Listed below are 13 crystals of space group R-3m with their density, bulk modulus and volume per atom, as calculated with PBEsol in VASP.

| crystal | density (g/cm³) | bulk modulus (GPa) | volume per atom (Å³) |
|---|---|---|---|
| LuHf2B6 | 10.9 | 239.51 | 10.06 |
| Ta2Al3Cu | 9.5 | 172.18 | 14.74 |
| Al3GaAg4O8 | 6.6 | 167.93 | 11.20 |
| CaZn3O4 | 5.9 | 163.49 | 10.60 |
| SrCa3O4 | 3.9 | 111.37 | 14.41 |
| RbLaO2 | 5.5 | 71.87 | 19.29 |
| Al4Ga3Tl | 5.9 | 61.36 | 18.39 |
| RbYF4 | 4.2 | 54.72 | 16.69 |
| Cs2Cd2Br3F3 | 5.2 | 40.67 | 25.06 |
| TlBiTe2 | 8.2 | 34.98 | 33.76 |
| Sr2N | 3.7 | 27.49 | 28.68 |
| Cs2Sn2O3 | 5.1 | 24.73 | 25.54 |
| K4PdPt | 3.5 | 14.68 | 36.22 |

- Crystals with a higher bulk modulus tended to have a higher density as well.
- An exception was SrCa3O4: its bulk modulus of 111.37 GPa was higher than the 34.98 GPa of TlBiTe2, yet its density, 3.9 g/cm³, was lower than that of TlBiTe2, 8.2 g/cm³.
- LuHf2B6 showed the highest density in the table (10.9 g/cm³), while the lowest density, 3.5 g/cm³, was found for K4PdPt.